Density of states near the Fermi level, mean nearest-neighbour distance and work function of films with (001) faces

The table below gives calculated values of the density of states near the Fermi level, mean nearest-neighbour distance and work function for 9 films with (001) faces. All calculations used PBEsol as implemented in Quantum ESPRESSO.

| crystal | crystal structure | film | DOS within 0.2 eV of the Fermi level (states/eV per atom) | mean nearest-neighbour distance (Å) | work function (eV) |
|---|---|---|---|---|---|
| NbC(001) | rock salt | 6.7 Å | 0.4 | 2.15 | 3.626 |
| ZrTaC2(001) | – | 9 Å, Zr at the surface | 0.2 | 2.21 | 3.239 |
| HfC(001) | rock salt | 13.9 Å | 0.1 | 2.26 | 4.192 |
| W11Mo2(001) | – | 8 Å, Mo at the surface | 0.8 | 2.51 | 4.355 |
| Mo(001) | – | 8 Å, Mo at the surface | 1.4 | 2.63 | 4.071 |
| W3Mo2(001) | C2/m | 14.9 Å | 0.7 | 2.66 | 3.924 |
| TiW2(001) | Fmmm | 20.0 Å | 1.0 | 2.68 | 5.126 |
| Pd(001) | fcc | 9.7 Å | 2.1 | 2.73 | 5.221 |
| Al(001) | – | 12 Å, Al at the surface | 0.4 | 2.83 | 4.298 |

The mean nearest-neighbour distance ranges from 2.15 Å for NbC(001) to 2.83 Å for Al(001). A larger work function is, for most entries, accompanied by a larger mean nearest-neighbour distance. For HfC(001) and W3Mo2(001), the trend does not hold: the work function is 4.192 eV for HfC(001) and 3.924 eV for W3Mo2(001), whereas the mean nearest-neighbour distance is 2.26 Å and 2.66 Å, respectively, so the mean nearest-neighbour distance of HfC(001) is smaller. Nor does the tendency hold for TiW2(001) and Al(001). Here the work function of TiW2(001), 5.126 eV, is larger than the 4.298 eV of Al(001), but the corresponding mean nearest-neighbour distance values are 2.68 Å and 2.83 Å, so the mean nearest-neighbour distance of TiW2(001) is smaller.